Using VASP, the band gaps of the 11 crystals of space group Cmmm that contain oxygen collected in this table were computed with PBE+rVV10L. All crystal structures were relaxed beforehand with PBEsol. No calculation is involved in the mean atomic mass, which follows from the composition given by the formula.

| crystal | band gap (eV) | mean atomic mass (u) |
|---|---|---|
| TiNbO4 | 0.000 | 34 |
| NbRuO4 | 0.000 | 43 |
| W2MoO9 | 0.244 | 51 |
| NbFeO4 | 0.345 | 35 |
| TiVO4 | 0.000 | 27 |
| NbGaO4 | 1.616 | 38 |
| NbVO4 | 0.000 | 35 |
| Ta2O5 | 2.182 | 63 |
| NbBiO4 | 1.274 | 61 |
| TiTaO4 | 0.000 | 49 |
| TaBiO4 | 1.734 | 76 |

The 3 crystals that contain titanium have a mean band gap of 0.000 eV, compared with 0.924 eV for the rest. In most cases, a higher mean atomic mass goes together with a larger band gap. Compared with NbFeO4, TiTaO4 has a higher mean atomic mass (49 u vs. 35 u) and still a smaller band gap (0.000 eV vs. 0.345 eV), contrary to the trend. W2MoO9 and NbGaO4 provide a further exception: with 51 u, the mean atomic mass of W2MoO9 is higher than the 38 u of NbGaO4, while the band gap of W2MoO9, at 0.244 eV, is smaller than that of NbGaO4 (1.616 eV).